Calculated work function, surface energy and density of states near the Fermi level of films with (110) faces that contain palladium

For 9 films with (110) faces that contain palladium, the work function, surface energy and density of states near the Fermi level were calculated with PBEsol using GPAW, and the results are collected in the following table.

| crystal | crystal structure | film | work function (eV) | surface energy (J/m²) | DOS within 0.2 eV of the Fermi level (states/eV per atom) |
|---|---|---|---|---|---|
| MnCoNiPd(110) | Pmm2 | 4.2 Å | 4.894 | 2.0 | 1.11 |
| Ni3Pd(110) | Pmmm | 6.2 Å | 5.189 | 2.0 | 1.78 |
| Co2Pd(110) | I4/mmm | 7.4 Å | 4.936 | 2.3 | 1.06 |
| ZnAlPd(110) | half-Heusler | 8.3 Å | 4.116 | 1.2 | 0.39 |
| TiZn2Pd(110) | P4/mmm | 4.2 Å | 4.479 | 1.5 | 0.95 |
| Mn2CoPd(110) | P4/mmm | 4.1 Å | 4.762 | 2.2 | 1.15 |
| NiPdSiGe(110) | Pmm2 | 7.0 Å | 4.789 | 1.0 | 0.34 |
| CoNiPd2(110) | Pmm2 | 6.4 Å | 5.176 | 1.9 | 1.31 |
| MnPd(110) | CsCl type | 8.7 Å | 4.601 | 1.6 | 0.57 |

As a rule, though not without exceptions, the crystals whose density of states near the Fermi level is higher are also those whose work function is larger. Not every pair follows this rule. With 0.95 states/eV per atom against 0.34 states/eV per atom, TiZn2Pd(110) has a higher density of states near the Fermi level than NiPdSiGe(110), but its work function is smaller: 4.479 eV compared with 4.789 eV. Grouping the table shows a difference in work function: a mean of 5.012 eV for the 4 crystals that contain nickel, and 4.579 eV for the rest.